Calculated change in volume per atom and distance to the site's neighbours for zinc-doped crystals

This memo covers 17 zinc-doped crystals. For each, change in volume per atom and distance to the site's neighbours were calculated with MACE-MPA-0, using MACE.

```
crystal      crystal structure                                                               defect  change in volume (%)  mean distance to neighbours (Å)
Ti2GaC                P6_3/mmc                                           Zn-doped, cell of 32 atoms                  0.17                            2.958
Nb                         bcc                                           Zn-doped, cell of 32 atoms                 -0.80                            2.873
Al2Os                   I4/mmm  Zn-doped, −1.6% biaxial strain in the (001) plane, cell of 48 atoms                  0.13                            2.788
AlGaIn2Sb4                Pmm2                                           Zn-doped, cell of 32 atoms                 -0.15                            2.688
Al2Cu             antifluorite                                           Zn-doped, cell of 24 atoms                  1.05                            2.575
Co3Ir                 P6_3/mmc                                           Zn-doped, cell of 24 atoms                 -0.16                            2.574
Ga2TeSe2                I4_1md                                           Zn-doped, cell of 40 atoms                  0.70                            2.560
SrAuSi3                   I4mm                                           Zn-doped, cell of 25 atoms                 -0.21                            2.535
Al2GaIn2As5                R3m                                           Zn-doped, cell of 30 atoms                 -1.27                            2.471
GaInP2                  Pmn2_1                                           Zn-doped, cell of 32 atoms                 -0.16                            2.422
Ga2CdS4                    I-4                                           Zn-doped, cell of 35 atoms                  1.04                            2.360
CaF2                  fluorite                                           Zn-doped, cell of 24 atoms                 -1.09                            2.345
ScFeBi2O6                   R3                                           Zn-doped, cell of 30 atoms                 -3.87                            2.261
Y3AlO6                      R3                                           Zn-doped, cell of 40 atoms                  2.35                            2.172
NiO                  rock salt                                           Zn-doped, cell of 32 atoms                  0.41                            2.149
SrTiO3                  I4/mcm                                           Zn-doped, cell of 40 atoms                  1.14                            2.073
Ga3AlN4                     Cm                                           Zn-doped, cell of 32 atoms                  0.33                            2.023
```

Knowing the change in volume per atom of a crystal in this table does not help predict its distance to the site's neighbours. The distance to the site's neighbours of Zn-doped Ti2GaC is the largest in the set (2.958 Å). The distance to the site's neighbours of Zn-doped Ga3AlN4 is the smallest (2.023 Å). Grouped by whether they contain oxygen: mean distance to the site's neighbours is 2.164 Å for the 4 that do and 2.552 Å for those that do not.